A computational survey of substitution energy, change in volume per atom and distance to the site's neighbours in tellurium-doped crystals

Using the unnamed code at the PBEsol level, I obtained the substitution energy, change in volume per atom and distance to the site's neighbours for 16 tellurium-doped crystals, as tabulated below.

```
crystal     crystal structure                                                               defect  substitution energy (eV)  change in volume (%)  mean distance to neighbours (Å)
Th2BrN2Cl              P2_1/m                                           Te-doped, cell of 24 atoms                      2.81                   1.4                            3.564
Sn                    diamond                                           Te-doped, cell of 32 atoms                      0.85                   1.6                            2.986
In8As5N3                I-4m2                                           Te-doped, cell of 32 atoms                     -0.19                   1.7                            2.774
CdGeAs2                 I-42d                                           Te-doped, cell of 32 atoms                      0.43                   2.3                            2.772
CdHg2Se2S              Cmc2_1                                           Te-doped, cell of 36 atoms                      0.46                   1.9                            2.767
Mg2ZnCd2S5               Imm2                                           Te-doped, cell of 30 atoms                      1.18                   2.5                            2.726
V5S4                     I4/m                                           Te-doped, cell of 27 atoms                      2.24                   2.6                            2.625
ZnS                       R3m                                           Te-doped, cell of 30 atoms                      1.28                   2.6                            2.557
FeP                      Pnma  Te-doped, +4.5% biaxial strain in the (001) plane, cell of 32 atoms                      1.97                   1.3                            2.460
NiO                      R-3m                                           Te-doped, cell of 28 atoms                      3.14                   4.9                            2.404
Hf3N4                   I-43d                                           Te-doped, cell of 56 atoms                      7.89                   0.9                            2.373
ZnO                  wurtzite                                           Te-doped, cell of 36 atoms                      4.07                   3.4                            2.339
PtN2                     Pa-3                                           Te-doped, cell of 24 atoms                      3.81                   4.8                            2.242
AlN               zinc blende                                           Te-doped, cell of 54 atoms                      8.53                   2.4                            2.190
HfO2                 P4_2/nmc                                           Te-doped, cell of 48 atoms                      8.22                   0.8                            2.159
SnO2                 P4_2/mnm                                           Te-doped, cell of 24 atoms                      2.72                   2.4                            2.139
```

As a rule, though not without exceptions, the crystals with a larger distance to the site's neighbours are those whose substitution energy is lower. Compare Te-doped Th2BrN2Cl and Te-doped Mg2ZnCd2S5. The distance to the site's neighbours of Te-doped Th2BrN2Cl is larger (3.564 Å against 2.726 Å), but its substitution energy is higher (2.81 eV against 1.18 eV), contrary to the tendency. The tendency fails as well for Te-doped Hf3N4 against Te-doped SnO2: the distance to the site's neighbours is larger for Te-doped Hf3N4 (2.373 Å vs. 2.139 Å), but the substitution energy of Te-doped Hf3N4 is higher (7.89 eV vs. 2.72 eV). For Te-doped NiO and Te-doped Hf3N4, the substitution energies (3.14 eV and 7.89 eV) differ clearly, although the distances to the site's neighbours (2.404 Å and 2.373 Å) are nearly the same. I find a mean distance to the site's neighbours of 2.260 Å for the 4 crystals that contain oxygen, and of 2.670 Å for all others. Here the defects carry no charge, and atoms removed or added are exchanged with the pure elements.